**Calculated transverse speed of sound, formation energy and volume per atom across crystals that contain molybdenum**

For 9 crystals that contain molybdenum, the transverse speed of sound, formation energy and volume per atom listed here were calculated with PET-MAD-S 1.6, using UPET 0.3.1. Mean atomic masses are taken from the formula rather than from the calculations.

```
crystal             transverse speed of sound (km/s)  formation energy (eV/atom)  volume per atom (Å³)  mean atomic mass (u)
In2MoB2 (Imm2)                                 2.441                      0.3940                15.570                 69.44
NbMo3 (P4/mmm)                                 2.820                     −0.0577                16.217                 95.19
RuMoGe (P-6m2)                                 2.827                     −0.0807                14.563                 89.88
NbWMo2 (Heusler)                               2.833                     −0.0855                16.278                117.16
WMoSiN (Pmm2)                                  3.362                     −0.1249                12.764                 80.47
W2MoC3 (R32)                                   3.995                     −0.2066                10.481                 83.28
W3Mo2N5 (P-6m2)                                2.954                     −0.2966                10.117                 81.35
Nb2Mo2Si7Ge (P4mm)                             5.022                     −0.4164                14.069                 53.91
Ti2WMoC4 (C2/m)                                4.156                     −0.5392                10.213                 52.95
```

Between In2MoB2 and Nb2Mo2Si7Ge lies the full spread in transverse speed of sound, from 2.441 km/s to 5.022 km/s. Broadly, the formation energy and the transverse speed of sound move in opposite directions, with some exceptions. An exception appears with WMoSiN and W3Mo2N5. Although WMoSiN has the higher formation energy (−0.1249 eV/atom against −0.2966 eV/atom), its transverse speed of sound of 3.362 km/s is higher than the 2.954 km/s of W3Mo2N5.